### Crystals that contain cobalt and their shear modulus and mean nearest-neighbour distance

We calculated the shear modulus and mean nearest-neighbour distance of 10 crystals that contain cobalt with PBE, using SIESTA, and the results are listed below.

```
crystal           structure  shear modulus (GPa)  mean nearest-neighbour distance (Å)
CoPt3Si4                 Pm                 80.1                               2.3811
TaCo2Ru              P4/mmm                126.5                               2.6363
LiCoO2                 R-3m                 88.7                               1.9813
CoPtSi         half-Heusler                 69.4                               2.3900
KCoF3      cubic perovskite                 31.2                               2.2146
CdCoO2                P-4m2                 14.5                               2.0304
Cs4MnCoS4              I222                  8.6                               2.8009
NbCoPb         half-Heusler                 60.8                               2.6306
TiCo2Hg             Heusler                 44.9                               2.6290
FeCo              CsCl type                 99.2                               2.4715
```

Sorting by mean nearest-neighbour distance does not bring any clear order into shear modulus for this set. The mean nearest-neighbour distance of TaCo2Ru (2.6363 Å) is very close to that of TiCo2Hg (2.6290 Å). Their shear modulus, 126.5 GPa and 44.9 GPa, is clearly different.